The table lists the maximum atomic spin moment, work function and density of states near the Fermi level of 12 films with (110) faces that contain platinum, calculated with PBEsol in GPAW.

\begin{tabular}{lrrrrr}
\hline
crystal & crystal structure & film & max. spin moment of an atom (μB) & work function (eV) & DOS within 0.2 eV of the Fermi level (states/eV per atom) \\
\hline
CoNiPt2(110) & Pmmm & 4.3 Å & 2.0 & 5.393 & 1.543 \\
FeCo2Pt(110) & – & 8 Å, Pt at the surface & 2.7 & 5.312 & 1.101 \\
FeCo2Pt3(110) & P4/mmm & 5.6 Å & 3.1 & 5.182 & 1.354 \\
Fe2NiPt3(110) & – & 11 Å, Ni at the surface & 3.0 & 5.147 & 0.778 \\
FeCoPt2(110) & – & 8 Å, Co at the surface & 2.9 & 5.074 & 1.097 \\
MnCoNiPt(110) & Pmm2 & 6.4 Å & 3.6 & 5.032 & 1.155 \\
FePt(110) & – & 11 Å, Fe at the surface & 3.0 & 5.025 & 0.888 \\
AlCo2Pt(110) & Pmmm & 6.4 Å & 1.5 & 4.976 & 1.266 \\
FePt2Mo(110) & P4/mmm & 7.7 Å & 3.0 & 4.954 & 0.872 \\
MnFe2Pt3(110) & – & 11 Å, Mn at the surface & 3.8 & 4.791 & 0.816 \\
VPtSi(110) & half-Heusler & 8.1 Å & 1.6 & 4.625 & 0.802 \\
MnPtSb(110) & half-Heusler & 8.7 Å & 3.8 & 4.558 & 0.347 \\
\hline
\end{tabular}

- CoNiPt2(110) shows the highest density of states near the Fermi level, 1.543 states/eV per atom. At the other end, MnPtSb(110) has the lowest density of states near the Fermi level, 0.347 states/eV per atom.
- The density of states near the Fermi level mostly increases with the work function, so a larger work function usually means a higher density of states near the Fermi level.
- Fe2NiPt3(110) and AlCo2Pt(110) run against this tendency. Fe2NiPt3(110) has the larger work function of the two (5.147 eV against 4.976 eV), yet its density of states near the Fermi level is lower (0.778 states/eV per atom against 1.266 states/eV per atom).
- Averaged over the 6 crystals that contain cobalt, the density of states near the Fermi level is 1.253 states/eV per atom, against 0.750 states/eV per atom for the rest.